Using the unnamed code with r2SCAN, I calculated the distance to the site's neighbours, gap between filled and empty levels and change in volume per atom of 8 niobium-doped crystals, as listed below.

```
crystal    crystal structure                      defect  mean distance to neighbours (Å)  gap between filled and empty levels (eV)  change in volume (%)
SiO2                  P3_221  Nb-doped, cell of 27 atoms                             1.91                                      1.60                   8.1
Ge                   diamond  Nb-doped, cell of 32 atoms                             2.54                                      0.00                   1.2
ZnSnO3                   R-3  Nb-doped, cell of 40 atoms                             2.02                                      0.00                   0.8
MgCdSn2O6                 R3  Nb-doped, cell of 40 atoms                             2.02                                      0.00                   0.5
YTaO4                   C2/c  Nb-doped, cell of 24 atoms                             1.89                                      4.25                   0.1
ScTaO4                  P2/c  Nb-doped, cell of 24 atoms                             2.01                                      4.23                   0.0
Ba2ZrSnO6              Fm-3m  Nb-doped, cell of 40 atoms                             2.05                                      0.00                  -0.1
InSb             zinc blende  Nb-doped, cell of 32 atoms                             2.76                                      0.23                  -0.6
```

There was a general tendency for a larger gap between filled and empty levels to go with a smaller distance to the site's neighbours. One exception was Nb-doped InSb: its gap between filled and empty levels was larger than that of Nb-doped ZnSnO3 (0.23 eV against 0.00 eV), yet its distance to the site's neighbours was larger (2.76 Å against 2.02 Å). I split the table into the 3 crystals that contain tin and the remainder. The mean gap between filled and empty levels was 0.00 eV for the first group and 2.06 eV for the second.